I ran PBEsol calculations in VASP 6.6.1 for 10 crystals of space group R-3m, and the table gives the resulting formation energy, mean nearest-neighbour distance and net spin moment per atom. Unlike the other columns, the mean atomic mass came from the formula alone.

| crystal | mean atomic mass (u) | formation energy (eV/atom) | mean nearest-neighbour distance (Å) | net moment per atom (μB) |
|---|---|---|---|---|
| GdGa | 113.49 | -0.3986 | 3.013 | 3.58 |
| CrFeRh4Ge2 | 83.09 | -0.2667 | 2.552 | 0.96 |
| Fe2NiPt | 91.37 | 0.0162 | 2.515 | 1.59 |
| CoCu3 | 62.39 | 0.0802 | 2.489 | 0.37 |
| Fe3Ni | 56.56 | 0.0346 | 2.424 | 2.05 |
| Fe6SiSn | 60.23 | -0.1537 | 2.360 | 1.31 |
| PrZnPO | 63.32 | -1.8731 | 2.354 | 0.50 |
| MnAuS2 | 79.01 | -0.4634 | 2.282 | 0.00 |
| ZnCoO2 | 39.08 | -0.9760 | 2.112 | 0.75 |
| Ca3Mn2O8 | 27.55 | -2.3440 | 1.822 | 0.31 |

Crystals with a larger mean nearest-neighbour distance mostly had a larger net spin moment per atom as well. CrFeRh4Ge2 and Fe3Ni did not fit this. The mean nearest-neighbour distance of CrFeRh4Ge2 was larger (2.552 Å against 2.424 Å), but its net spin moment per atom was smaller, 0.96 μB against 2.05 μB. The net spin moment per atom ranged from 0.00 μB for MnAuS2 up to 3.58 μB for GdGa.